# Calculated maximum atomic spin moment and gap between filled and empty levels of point defects in crystals that contain germanium

This page collects calculated maximum atomic spin moment and gap between filled and empty levels for 11 point defects in crystals that contain germanium. The calculations were carried out in VASP at the r2SCAN level.

```
crystal	crystal structure	defect	max. spin moment of an atom (μB)	gap between filled and empty levels (eV)
SiGe3Sn2N8	R3m	Sn vacancy (4-fold site), cell of 27 atoms	0.6	0.000
Ge2SnN4	Cc	25% Fe	3.6	0.000
Si9Ge	Cm	Si vacancy (site 8 of 9), cell of 29 atoms	0.2	0.000
TiGe3O8	C2/m	11.1% Bi	0.2	0.000
Si5GeN8	Cc	B-doped, cell of 28 atoms	0.4	0.028
SiGeSnN4	P2_1/m	25% B	0.4	0.086
Si2GeO6	C2	25% Ga	0.2	0.093
Hf3Ge3N8	Imm2	12.5% C	0.3	0.154
RuGeS	Pmn2_1	12.5% Mn	3.1	0.277
LiGe2N3	Cmc2_1	Sb-doped, cell of 36 atoms	0.2	0.305
Si5Ge7N16	P1	N interstitial, cell of 29 atoms	0.3	1.203
```

The maximum atomic spin moment cannot be told from the gap between filled and empty levels here, since no clear relation between the two is found.